I calculated maximum zone-centre phonon frequency without LO shift and bulk modulus for 13 crystals of three elements with PBE+D3(BJ), using the unnamed plane-wave code. The results are collected in the table below.

```
crystal   structure  max. phonon at Γ, no LO shift (cm⁻¹)  bulk modulus (GPa)
HfPt3Te8       C2/m                                 173.1                  54
LuYCl6           C2                                 262.1                  12
Ga2TeSe       P-6m2                                 291.9                  29
Ga3InSe4       P3m1                                 296.6                  30
SnSeS          P3m1                                 305.8                  35
Hf4SeS7        P3m1                                 327.8                  38
TiPtS4         P2/m                                 340.6                  45
TaSnS4         P2/m                                 342.6                  38
Sc2SeS2       P-3m1                                 367.7                  28
ReMoS4           Pm                                 402.1                  56
ScTaCl8          P2                                 405.9                  12
ScNbCl8          P2                                 411.2                  12
Hf2CS2       I4/mmm                                 586.7                  63
```

Comparing the bulk modulus with the maximum zone-centre phonon frequency without LO shift, I find no consistent pattern. Averaged over the 3 crystals that contain chlorine, the bulk modulus is 12 GPa, against 42 GPa for the remaining ones.